Films that contain sodium: surface energy and band gap

The table lists surface energy and band gap for 10 films that contain sodium. We compute every value with PBEsol, running VASP.

```
crystal          crystal structure    film  surface energy (J/m²)  band gap (eV)
Na3Cu2F5(110)               I4/mmm   4.8 Å                    0.1           0.98
NaPF6(001)                   Fm-3m  11.7 Å                    0.1           7.14
NaLiCl2(110)                P4/mmm  13.4 Å                    0.1           5.33
NaLiO4(110)                   P2/m   7.6 Å                    0.2           0.00
NaLiGa2Te4(100)                I-4  10.1 Å                    0.3           1.54
NaPb3(111)              Cu3Au type   8.4 Å                    0.4           0.00
NaCuSe(100)                 P4/nmm   6.0 Å                    0.4           0.34
Na2In3AgS6(010)               C2/m   5.7 Å                    0.6           0.56
NaMnSb(100)                 P4/nmm   8.7 Å                    0.6           0.00
NaCrS2(11-20)                P-3m1   5.3 Å                    0.8           0.00
```

If we compare any two crystals, the one with the higher surface energy most often has the smaller band gap. Take Na2In3AgS6(010) and NaLiO4(110). The surface energy of Na2In3AgS6(010) is higher, 0.6 J/m² against 0.2 J/m², but its band gap, 0.56 eV, is larger than that of NaLiO4(110), 0.00 eV.